**Calculated values of work function and net spin moment per atom for films with (110) faces**

For 17 films with (110) faces, the work function and net spin moment per atom were calculated with r2SCAN using the unnamed plane-wave code. The results are tabulated below. Structure relaxation had been done earlier with PBE.

```
crystal            crystal structure                     film  work function (eV)  net moment per atom (μB)
TiTaO4(110)                   I4_1md                    7.1 Å                 4.5                       0.1
Hf3V3S4O8(110)                     –    7 Å, S at the surface                 6.2                       0.2
NiMoSi(110)             half-Heusler                    9.9 Å                 4.9                       0.4
Ni3Pt(110)                      C2/m                    8.8 Å                 4.9                       0.8
MnAlNiSi(110)                  F-43m                    4.0 Å                 4.6                       0.8
Co2CuAg(110)                    P4mm                    7.6 Å                 4.5                       0.9
FeHgPt2(110)                  P4/mmm                    8.1 Å                 4.8                       1.0
CoAu(110)                     P4/mmm                    5.9 Å                 4.9                       1.0
Mn4Al6Co5Ni5(110)                  –  10 Å, Mn at the surface                 4.7                       1.1
CoPt(110)                     P4/mmm                    3.8 Å                 5.2                       1.3
Mn2AlGa(110)                    Pmmm                   13.0 Å                 4.7                       1.5
Fe3CoB2(110)                    Fmm2                    3.6 Å                 4.1                       1.5
SrEuO2(110)                   P4/mmm                    5.1 Å                 2.1                       1.7
Fe3Si(110)                     Fm-3m                    7.9 Å                 4.7                       1.8
Fe2NiRu(110)                  P4/mmm                    6.3 Å                 4.8                       2.1
Fe2Co3Ru(110)                      –  12 Å, Ru at the surface                 4.8                       2.2
MnFe2Co3(110)                      –  12 Å, Mn at the surface                 4.7                       2.5
```

- The net spin moment per atom and the work function showed no evident connection across these crystals.
- MnFe2Co3(110) had the largest net spin moment per atom, at 2.5 μB, and TiTaO4(110) the smallest, at 0.1 μB.
- Averaged over the 6 crystals that contain iron, the net spin moment per atom was 1.9 μB, against 0.9 μB for the rest.